Each of the 6 crystals that contain platinum in the table was calculated with PBEsol in VASP 6.6.1, and the rows give the resulting Poisson's ratio, static permittivity and transverse speed of sound.

| crystal | structure | Poisson's ratio | static relative permittivity | transverse speed of sound (km/s) |
|---|---|---|---|---|
| TiPtGe | half-Heusler | 0.331 | 23.95 | 2.52 |
| Sr2PtSeO6 | C2/m | 0.295 | 10.57 | 2.24 |
| Cs2PtS2 | Immm | 0.293 | 9.95 | 1.68 |
| K2PtH6 | Fm-3m | 0.274 | 5.67 | 1.64 |
| Rb2PtCl6 | Fm-3m | 0.260 | 6.36 | 1.41 |
| Rb2PtH6 | Fm-3m | 0.298 | 5.58 | 1.35 |

In most pairs of crystals, the one with the higher static permittivity also has the higher transverse speed of sound. Compare Rb2PtCl6 with K2PtH6: although Rb2PtCl6 has the higher static permittivity, 6.36 as opposed to 5.67, its transverse speed of sound (1.41 km/s) is lower than that of K2PtH6 (1.64 km/s). In the transverse speed of sound column, the top value is found for TiPtGe and the bottom value for Rb2PtH6, 2.52 km/s and 1.35 km/s respectively.